For 9 crystals of space group Im-3m, the volume per atom and density were calculated with PBE in VASP. The results are given in the following table. The mean atomic mass is included for reference. It is determined by the formula, not by the calculations.

| crystal | volume per atom (Å³) | mean atomic mass (u) | density (g/cm³) |
|---|---|---|---|
| Bi | 40.30 | 209 | 8.6 |
| TaTl6 | 42.17 | 201 | 7.9 |
| W4Si | 18.13 | 153 | 14.0 |
| Ta3As4 | 18.59 | 120 | 10.8 |
| Ag4Cl | 23.64 | 93 | 6.6 |
| HgSi4 | 22.09 | 63 | 4.7 |
| Mg3Te | 29.05 | 50 | 2.9 |
| RuSi4 | 16.82 | 43 | 4.2 |
| B6N | 8.38 | 11 | 2.2 |

- As a rule, though not without exceptions, the crystals with the larger volume per atom are also those with the higher mean atomic mass.
- One exception is Mg3Te, compared with W4Si. Although the volume per atom of Mg3Te is larger (29.05 Å³ against 18.13 Å³), its mean atomic mass (50 u) is lower than that of W4Si (153 u).
- The largest volume per atom in the table belongs to TaTl6 (42.17 Å³). The smallest belongs to B6N (8.38 Å³).